Table of band gaps for crystals of space group R3m

For 10 crystals of space group R3m, we calculated the band gaps with PBE in SIESTA, and the results are collected below. Before these calculations, all structures had been relaxed using PBEsol. The column for mean atomic mass is derived from the formula alone and is not a calculated result. It should be kept in mind that this sort of calculation does not establish whether the crystals can be made, and some are purely hypothetical.

```
crystal,band gap (eV),mean atomic mass (u)
CdHgSeS,0.000,106.01
Rb2TeI3Cl3,1.853,87.29
Rb2SeI3Cl3,1.263,81.88
Rb2SI3Cl3,1.016,76.67
CdCuS2,0.000,60.02
CoIrRu2Si8,0.000,56.50
ZrHf2SiO8,2.440,50.36
Li4In2CoCu,0.000,47.48
Al2AsP,1.380,39.96
ZrHfAl4C5,0.000,39.79
```

Replacing one element by the one below it in its group gives the series Rb2SI3Cl3 1.016 eV, Rb2SeI3Cl3 1.263 eV, Rb2TeI3Cl3 1.853 eV, and the band gap rises each time. Set against each other, the band gap and the mean atomic mass of these crystals show no clear connection. The mean band gap is 1.377 eV for the 3 crystals that contain chlorine and 0.546 eV for all the others.